For 15 magnesium-doped crystals, the table gives change in volume per atom and distance to the site's neighbours. The values come from MACE-MPA-0 calculations that I run in MACE 0.3.16.

| crystal | crystal structure | defect | change in volume (%) | mean distance to neighbours (Å) |
|---|---|---|---|---|
| AlN | wurtzite | Mg-doped, cell of 36 atoms | 0.558 | 2.0461 |
| Al2Ga2SbAs3 | Fmm2 | Mg-doped, cell of 32 atoms | 1.255 | 2.6219 |
| BeAuSb | P6_3mc | Mg-doped, cell of 24 atoms | -0.703 | 2.8059 |
| GaAl3N4 | Pm-3m | Mg-doped, cell of 32 atoms | 0.488 | 2.1128 |
| Si7C | P-4m2 | Mg-doped, cell of 32 atoms | 0.784 | 2.5564 |
| Cu5Au2Pd | P4/mmm | Mg-doped, cell of 32 atoms | -0.247 | 2.7088 |
| Si5Sn | P3m1 | Mg-doped, cell of 24 atoms | 2.566 | 2.6093 |
| Si5Ge | I-4m2 | Mg-doped, cell of 30 atoms | 2.160 | 2.5396 |
| AlAgO2 | R-3m | Mg-doped, cell of 28 atoms | 1.792 | 2.0870 |
| Sc2Au2GeSn | P-4m2 | Mg-doped, cell of 24 atoms | -0.260 | 2.7397 |
| CdS | wurtzite | Mg-doped, cell of 36 atoms | -0.694 | 2.4826 |
| Ta | bcc | Mg-doped, cell of 32 atoms | -0.121 | 2.9203 |
| Li5PCl2 | P2/m | Mg-doped, cell of 32 atoms | 1.462 | 2.5607 |
| KFeSe2 | C2/c | Mg-doped, cell of 32 atoms | 4.800 | 2.5660 |
| In4CuAg | I422 | Mg-doped, cell of 24 atoms | 0.880 | 2.9302 |

- Of all the crystals here, Mg-doped KFeSe2 comes out with the largest change in volume per atom (4.800 %), while Mg-doped BeAuSb has the smallest (-0.703 %).
- Sorting by distance to the site's neighbours does not bring the change in volume per atom into any clear order in this set.
- The distance to the site's neighbours hardly separates Mg-doped Si5Ge (2.5396 Å) from Mg-doped KFeSe2 (2.5660 Å), while the change in volume per atom does: 2.160 % for Mg-doped Si5Ge, 4.800 % for Mg-doped KFeSe2.
- Of the crystals in the table, 3 contain gold. Their mean change in volume per atom is -0.403 %, against 1.327 % for the others.